## Calculated energy above the bulk, mean nearest-neighbour distance and ionisation energy for single layers

Listed below are energy above the bulk, mean nearest-neighbour distance and ionisation energy of 8 single layers. All values were calculated with r2SCAN+rVV10 using the unnamed plane-wave code.

```
crystal  energy above the bulk (J/m²)  mean nearest-neighbour distance (Å)  ionisation energy (eV)
HgSO4                             0.8                               1.5860                   7.648
MgMn2O8                           0.3                               1.6268                   8.719
ZnMoO4                            0.4                               1.8293                   7.970
AgBP2S6                           0.2                               2.0396                   5.908
MnCl3                             0.2                               2.2701                   7.109
ZrSnS4                            0.3                               2.5567                   6.927
Sn3Se3S                           0.5                               2.6423                   5.047
InTe                              0.2                               2.8111                   5.698
```

Broadly, mean nearest-neighbour distance falls as ionisation energy rises. The tendency fails for MgMn2O8 and HgSO4: ionisation energy 8.719 eV against 7.648 eV, mean nearest-neighbour distance 1.6268 Å against 1.5860 Å. The crystal with the higher ionisation energy, MgMn2O8, has the larger mean nearest-neighbour distance.